I ran Stillinger-Weber calculations in LAMMPS 22 Jul 2025 for 7 crystals that contain selenium, and the table collects the resulting minimum optical phonon frequency and mean nearest-neighbour distance. The mean atomic mass is listed for reference. It is fixed by the formula rather than computed.

| crystal | min. optical phonon at Γ (cm⁻¹) | mean nearest-neighbour distance (Å) | mean atomic mass (u) |
|---|---|---|---|
| ZnHg6Te6Se (R3m) | 16.84 | 2.732 | 150.96 |
| CdHg4Te4Se (R3m) | 23.51 | 2.746 | 150.41 |
| Zn2Hg4Te3Se3 (Pm) | 34.95 | 2.601 | 129.40 |
| Zn2Hg2Te3Se (Pm) | 45.97 | 2.595 | 124.21 |
| Zn5Te4Se (Imm2) | 51.83 | 2.568 | 91.63 |
| Zn4TeSeS2 (Pmm2) | 64.29 | 2.429 | 66.53 |
| Zn2SeS (P-4m2) | 138.65 | 2.389 | 60.45 |

Zn2SeS has the highest minimum optical phonon frequency, at 138.65 cm⁻¹, while ZnHg6Te6Se has the lowest, at 16.84 cm⁻¹. Ranking the entries by their minimum optical phonon frequencies gives precisely the reverse of the ranking by their mean atomic masses. The 4 crystals that contain mercury have a mean minimum optical phonon frequency of 30.32 cm⁻¹, while the rest average 84.92 cm⁻¹.